Crystals of three elements, with calculated effective electron mass, static permittivity and elastic constant C11

This entry recorded the effective electron mass, static permittivity and elastic constant C11 of 7 crystals of three elements. All values were calculated at the PBEsol level with VASP.

```
crystal           electron mass (mₑ)  static relative permittivity  C11 (GPa)
Zn2BeS3 (R3m)                  0.217                          8.46     135.50
YAlO3 (R3m)                    0.406                         12.49     256.48
Zn2SeS (R3m)                   0.131                          9.72     121.20
Mg4AsBr5 (P-62m)               0.239                         11.14      38.07
KLi2Sb (Heusler)               0.473                         16.80      58.98
NaInS2 (R-3m)                  0.402                         14.52     108.81
RbYO2 (R-3m)                   0.581                         15.26     192.44
```

No clear relation between the elastic constant C11 and the effective electron mass appeared in this table.